For 12 crystals of space group Cmc2_1, minimum direct gaps were calculated with HSE06@PBE using GPAW and are tabulated below. All calculations used structures relaxed earlier with r2SCAN. The formula alone gives the mean atomic mass. It is not a calculated result.

```
crystal   minimum direct gap (eV)  mean atomic mass (u)
Si2N2O                       6.58                  20.0
Na2GeO3                      5.14                  27.8
Na2S3                        2.27                  28.4
AlGa2N3                      3.99                  34.7
Ga4CO4                       4.20                  39.4
Zr3N2O3                      4.36                  43.7
RbKS3                        2.45                  44.1
Cs2S3                        2.45                  72.4
Zn2CdSe3                     1.96                  80.0
Cs2Se3                       1.66                 100.5
RbKTe3                       1.18                 101.5
Cs2Te3                       1.16                 129.7
```

Of all entries, Si2N2O has the largest minimum direct gap and Cs2Te3 the smallest minimum direct gap, at 6.58 eV and 1.16 eV. A higher mean atomic mass tends to go with a smaller minimum direct gap, with some exceptions. Zr3N2O3 is an exception: its mean atomic mass is higher than that of Na2S3 (43.7 u against 28.4 u), yet its minimum direct gap is larger (4.36 eV against 2.27 eV). Averaged over the 4 crystals that contain oxygen, the minimum direct gap is 5.07 eV. Over the others it is 2.14 eV.